Mean nearest-neighbour distance and band gap in films with (100) faces that contain oxygen

Listed below are 10 films with (100) faces that contain oxygen with their mean nearest-neighbour distance and band gap, as computed with LDA in VASP.

| crystal | crystal structure | film | mean nearest-neighbour distance (Å) | band gap (eV) |
|---|---|---|---|---|
| ZrHfO4(100) | Pmmn | 3.5 Å | 1.970 | 3.6 |
| HfGeO4(100) | Cmmm | 9.7 Å | 1.890 | 0.8 |
| TiSnO4(100) | I-4m2 | 3.8 Å | 1.888 | 2.9 |
| HfTiO4(100) | P-42_1m | 9.3 Å | 1.880 | 3.0 |
| Li3AlMo2O6(100) | C2/m | 4.5 Å | 1.880 | 0.0 |
| VIrO4(100) | Cmmm | 12.6 Å | 1.879 | 0.0 |
| Mg2ZnO3(100) | P2_1/m | 5.1 Å | 1.872 | 1.0 |
| AlGa3O6(100) | – | 12 Å, Al at the surface | 1.841 | 2.7 |
| VO2(100) | rutile | 4.5 Å | 1.770 | 0.0 |
| SiO2(100) | P4_12_12 | 7.4 Å | 1.617 | 5.5 |

Of the crystals listed, ZrHfO4(100) has the largest mean nearest-neighbour distance (1.970 Å) and SiO2(100) the smallest (1.617 Å). No clear relation between the mean nearest-neighbour distance and the band gap is apparent in the table. HfTiO4(100) and VIrO4(100) have nearly the same mean nearest-neighbour distance (1.880 Å and 1.879 Å) but clearly different values of band gap (3.0 eV and 0.0 eV).